Band gaps of crystals of space group R3m

The band gaps below were calculated for 6 crystals of space group R3m with G0W0@PBEsol, using VASP 6.6.1. The geometries used here were relaxed with rev-vdW-DF2 beforehand. The mean atomic mass follows from the formula alone and was not calculated.

| crystal | band gap (eV) | mean atomic mass (u) |
|---|---|---|
| GaTe | 0.78 | 98.7 |
| Ga2PI | 0.87 | 74.3 |
| Ga2PCl | 2.27 | 51.5 |
| AgPO3 | 3.17 | 37.4 |
| NaPO3 | 5.82 | 20.4 |
| LiPO3 | 6.50 | 17.2 |

Of all entries, LiPO3 has the largest band gap (6.50 eV) and GaTe the smallest band gap (0.78 eV). The order by band gap is the exact reverse of the order by mean atomic mass. Of the crystals, 3 contain oxygen. Their mean band gap is 5.16 eV, against 1.31 eV for the others.